# Density of states near the Fermi level and formation energy of crystals that contain silicon, a worked exercise

For this exercise we take 7 crystals that contain silicon and tabulate their density of states near the Fermi level and formation energy. Every value was calculated with r2SCAN, using the unnamed plane-wave code.

```
crystal              DOS within 0.2 eV of the Fermi level (states/eV per atom)  formation energy (eV/atom)
BaMgSi (P4/nmm)                                                            0.1                      -0.477
Si3Sn2Pb3 (Pm)                                                             0.2                       0.291
La2NiSiSe6 (P4/mmm)                                                        0.4                      -1.055
CoNiRuSi6 (P3m1)                                                           0.3                      -0.365
Ni2Pd4Si3 (Amm2)                                                           0.2                      -0.630
CoNiSi2 (P4/mmm)                                                           0.5                      -0.272
SiC (WC type)                                                              0.3                       1.114
```

Looking down the formation energy column, the values run from -1.055 eV/atom for La2NiSiSe6 up to 1.114 eV/atom for SiC. Knowing the formation energy of a crystal in this table tells us little about its density of states near the Fermi level. Splitting the table, the mean formation energy is -0.581 eV/atom for the 4 crystals that contain nickel and 0.309 eV/atom for the remaining ones.